## Computed density and elastic constant C12 for crystals of space group F-43m

We calculated the density and elastic constant C12 of 10 crystals of space group F-43m with MACE-MPA-0 in MACE. The results are collected in the table.

```
crystal    density (g/cm³)  C12 (GPa)
TaNiWMo               14.2      241.5
TiTaRuW               13.5      218.1
AgPd2Sn               10.5      122.4
Ag2PdSn               10.0       87.0
InNi2Cu                9.1      139.3
TiNbCo4                8.2      165.1
AlNiCu2                7.3      142.4
ZnIn4CdO8              6.5      106.6
V4InAuSe8              6.0       60.0
MgZn4O8                4.3       64.5
```

As a tendency, the density is higher for the crystals with a higher elastic constant C12. The tendency fails for TiNbCo4 and AgPd2Sn. Although TiNbCo4 has the higher elastic constant C12, 165.1 GPa against 122.4 GPa, its density of 8.2 g/cm³ is lower than the 10.5 g/cm³ of AgPd2Sn. The highest density belongs to TaNiWMo (14.2 g/cm³). The lowest belongs to MgZn4O8 (4.3 g/cm³).

Some of these crystals exist only on paper, and calculations of this kind do not show which of them can be made.